The table below lists the band gaps of 16 crystals that contain indium, calculated with HSE06@PBE in GPAW. Structures used here had been relaxed beforehand with r2SCAN+D3(BJ). The column for mean atomic mass follows from each formula and is not an output of the calculations.

\begin{tabular}{lrr}
\hline
crystal & band gap (eV) & mean atomic mass (u) \\
\hline
GaInTe2 (P3m1) & 0.8 & 109.9 \\
GaInS2 (P-6m2) & 1.9 & 62.2 \\
Ga4In2Se3S3 (Cm) & 1.7 & 70.1 \\
Ga3InSe4 (Cm) & 1.4 & 80.0 \\
InS (R3m) & 1.6 & 73.4 \\
InTe (R3m) & 0.8 & 121.2 \\
InSe (R3m) & 1.0 & 96.9 \\
Ga7InSe8 (P3m1) & 1.5 & 77.2 \\
InB5P3N3 (Amm2) & 1.0 & 25.3 \\
In2SeS (Cm) & 1.8 & 85.2 \\
InB3PN3 (Pmm2) & 1.5 & 27.5 \\
In2SeS (P6\_3mc) & 1.3 & 85.2 \\
In8Te3Se3S2 (Pm) & 0.9 & 100.1 \\
Ga3InSe4 (P2\_1/m) & 1.5 & 80.0 \\
In8Se5S3 (Cm) & 1.2 & 88.1 \\
In2SbI (P6\_3mc) & 1.0 & 119.6 \\
\hline
\end{tabular}

Mean atomic mass and band gap tend to move in opposite directions here, with some exceptions. One exception: In2SeS (Cm) has the higher mean atomic mass (85.2 u against 25.3 u for InB5P3N3), yet its band gap (1.8 eV) is larger than that of InB5P3N3 (1.0 eV). The 3 crystals that contain tellurium have a mean band gap of 0.8 eV. The others average 1.4 eV. Band gap decreases at every step of the series InS 1.6 eV, InSe 1.0 eV, InTe 0.8 eV, where a single element moves down its group.